# Table of minimum optical phonon frequency, elastic constant C13 and elastic constant C12 for crystals of space group R3

We now look at 9 crystals of space group R3. Their minimum optical phonon frequency, elastic constant C13 and elastic constant C12, as given below, come from MACE-MPA-0+D3(BJ) calculations carried out in MACE 0.3.16. The mean atomic mass is not a calculated result. It follows directly from the chemical formula.

| crystal | mean atomic mass (u) | min. optical phonon at Γ (cm⁻¹) | C13 (GPa) | C12 (GPa) |
|---|---|---|---|---|
| Si3Ge3N8 | 30 | 167.69 | 116 | 145.1 |
| Mg2SiSnO6 | 29 | 196.01 | 75 | 129.5 |
| HfZn2GeO6 | 48 | 113.75 | 87 | 143.2 |
| MgZn5O6 | 37 | 97.05 | 102 | 120.0 |
| Lu3GaO6 | 69 | 116.60 | 106 | 148.3 |
| CsCdAs3O6 | 51 | 50.34 | 15 | 17.5 |
| TiPbBi2O6 | 77 | 69.51 | 55 | 129.8 |
| Cd2GeSnO6 | 51 | 66.77 | 101 | 143.8 |
| Ti2AlCuO6 | 28 | 84.35 | 119 | 189.2 |

There is a general tendency for the elastic constant C12 to be higher in crystals whose elastic constant C13 is higher. Not every pair follows this. Although MgZn5O6 has a higher elastic constant C13 than HfZn2GeO6 (102 GPa against 87 GPa), its elastic constant C12 is lower (120.0 GPa against 143.2 GPa). The highest elastic constant C13 in the table belongs to Ti2AlCuO6 (119 GPa). The lowest elastic constant C13 belongs to CsCdAs3O6 (15 GPa).